This table covers 14 crystals that contain magnesium. Their band gaps were obtained from calculations with HSEsol in VASP 6.6.1. Before these calculations, the structures had been relaxed using PBE. The mean atomic mass is given by the composition alone and requires no calculation of the crystal.

| crystal | band gap (eV) | mean atomic mass (u) |
|---|---|---|
| MgAgN (half-Heusler) | 0.000 | 49 |
| Mg4SnN4 (P-43m) | 1.621 | 30 |
| Mg2AsCl (R3m) | 0.542 | 40 |
| MgCdSn2O6 (R3) | 3.047 | 47 |
| MgZnSeS (P3m1) | 2.852 | 50 |
| MgCuN (half-Heusler) | 0.000 | 34 |
| Mg2HfTiO6 (Fm-3m) | 2.449 | 37 |
| MgTe (NiAs type) | 1.493 | 76 |
| MgCuP (Pnma) | 0.597 | 40 |
| Mg4Te3Se (Cm) | 2.714 | 70 |
| MgHgTe2 (P6_3mc) | 0.828 | 120 |
| MgTiO3 (R3c) | 4.990 | 24 |
| MgAuN (half-Heusler) | 0.000 | 78 |
| MgHf2O5 (Cmcm) | 6.291 | 58 |

The mean band gap is 4.194 eV for the 4 crystals that contain oxygen and 1.065 eV for all other crystals in the table. No consistent trend connects the mean atomic mass with the band gap in this table.

The results say nothing about whether all of these crystals can be produced, and some are purely hypothetical.